# Table of mean nearest-neighbour distances for crystals that contain antimony

Calculated mean nearest-neighbour distances of 18 crystals that contain antimony. Method PBEsol, program VASP 6.6.1. Mean atomic mass comes from the formula alone.

| crystal | structure | mean nearest-neighbour distance (Å) | mean atomic mass (u) |
|---|---|---|---|
| In2AuSb2 | P2/c | 2.8504 | 134.0 |
| Al7BSb4As4 | Pm | 2.4426 | 61.7 |
| Ni3Ag2SbO8 | R-3m | 1.9914 | 45.8 |
| AlGaSbN | Pmm2 | 2.1355 | 58.1 |
| AlIn3SbP3 | Cm | 2.5115 | 73.3 |
| Ag5Bi3Sb4 | Pmm2 | 2.9809 | 137.8 |
| WSb2 | C2/m | 2.7774 | 142.5 |
| In6SbAs2P3 | P3m1 | 2.5868 | 87.8 |
| Ba2Ag2BiSb | P-3m1 | 3.0731 | 136.9 |
| Ba2NbSbTe6 | P-3m1 | 3.0237 | 125.5 |
| Al5GaSb3As3 | Pm | 2.5295 | 66.2 |
| Ga6InSb5P2 | R3m | 2.5444 | 86.0 |
| AlSb2As3 | P3m1 | 2.5828 | 82.5 |
| AlIn3Sb2P2 | Fmm2 | 2.5380 | 84.6 |
| GaSbAs2 | Cm | 2.5381 | 85.3 |
| Ba2ZnSb2 | Ibam | 2.9827 | 116.7 |
| Zn2Ni2SbAs | P4mm | 2.5359 | 74.1 |
| ZnInSbTe | R3m | 2.6734 | 107.4 |

Ba2Ag2BiSb has the largest mean nearest-neighbour distance (3.0731 Å), and Ni3Ag2SbO8 has the smallest mean nearest-neighbour distance (1.9914 Å). Crystals with a higher mean atomic mass mostly have a larger mean nearest-neighbour distance. Against the trend, WSb2 has a higher mean atomic mass than Ba2NbSbTe6, 142.5 u against 125.5 u, while its mean nearest-neighbour distance of 2.7774 Å is smaller than the 3.0237 Å of Ba2NbSbTe6.